## Formation energy, volume per atom, minimum optical phonon frequency and maximum zone-centre phonon frequency without LO shift of crystals that contain arsenic

This table gives formation energy, volume per atom, minimum optical phonon frequency and maximum zone-centre phonon frequency without LO shift for 15 crystals that contain arsenic. They were computed in VASP at the PBE level.

<table>
<tr><th>crystal</th><th>structure</th><th>formation energy (eV/atom)</th><th>volume per atom (Å³)</th><th>min. optical phonon at Γ (cm⁻¹)</th><th>max. phonon at Γ, no LO shift (cm⁻¹)</th></tr>
<tr><td>BaCd2AsP</td><td>P4mm</td><td>-0.5048</td><td>30.687</td><td>50.24</td><td>266.95</td></tr>
<tr><td>GaIn2As3</td><td>Imm2</td><td>-0.2657</td><td>27.577</td><td>50.47</td><td>234.90</td></tr>
<tr><td>In5AsP4</td><td>Imm2</td><td>-0.2325</td><td>27.036</td><td>48.07</td><td>319.73</td></tr>
<tr><td>Ga3InSb2As2</td><td>Cmm2</td><td>-0.1933</td><td>28.339</td><td>50.35</td><td>217.71</td></tr>
<tr><td>Ni2AsPS2</td><td>P2_1</td><td>-0.3416</td><td>14.890</td><td>124.70</td><td>385.54</td></tr>
<tr><td>Si3As4</td><td>I-43d</td><td>0.1542</td><td>21.697</td><td>60.17</td><td>378.88</td></tr>
<tr><td>AlBSbAs</td><td>P3m1</td><td>0.0450</td><td>21.132</td><td>71.26</td><td>575.13</td></tr>
<tr><td>Al4SbAs3</td><td>Amm2</td><td>-0.3768</td><td>25.157</td><td>56.38</td><td>363.88</td></tr>
<tr><td>Al2Ga3Sb2As3</td><td>I-4m2</td><td>-0.2693</td><td>26.175</td><td>50.82</td><td>348.28</td></tr>
<tr><td>B4SbAsP2</td><td>R3m</td><td>-0.0091</td><td>13.901</td><td>93.98</td><td>779.07</td></tr>
<tr><td>K2PdAs2</td><td>Cmcm</td><td>-0.5186</td><td>29.297</td><td>40.70</td><td>276.37</td></tr>
<tr><td>Ag2SnAs2S6</td><td>P-3</td><td>-0.1555</td><td>24.488</td><td>46.27</td><td>360.42</td></tr>
<tr><td>GaInSbAs</td><td>Pmm2</td><td>-0.1772</td><td>29.846</td><td>49.57</td><td>213.58</td></tr>
<tr><td>HgSiAsN</td><td>P3m1</td><td>0.2238</td><td>19.355</td><td>51.75</td><td>876.54</td></tr>
<tr><td>BiAsO4</td><td>Cmcm</td><td>-1.2681</td><td>16.283</td><td>-101.87</td><td>850.90</td></tr>
</table>

The volume per atom and the maximum zone-centre phonon frequency without LO shift tend to move in opposite directions: a larger volume per atom usually goes with a lower maximum zone-centre phonon frequency without LO shift. Compare BaCd2AsP and Ga3InSb2As2: the volume per atom is 30.687 Å³ for BaCd2AsP and 28.339 Å³ for Ga3InSb2As2, while the maximum zone-centre phonon frequency without LO shift is 266.95 cm⁻¹ and 217.71 cm⁻¹. So the crystal with the larger volume per atom here has the higher maximum zone-centre phonon frequency without LO shift. Of all entries, BaCd2AsP has the largest volume per atom (30.687 Å³) and B4SbAsP2 the smallest (13.901 Å³). The mean volume per atom is 28.200 Å³ for the 4 crystals that contain indium and 22.097 Å³ for the others. The phonon frequencies below follow the usual convention: a negative value marks an imaginary frequency, which means the structure is unstable in this form.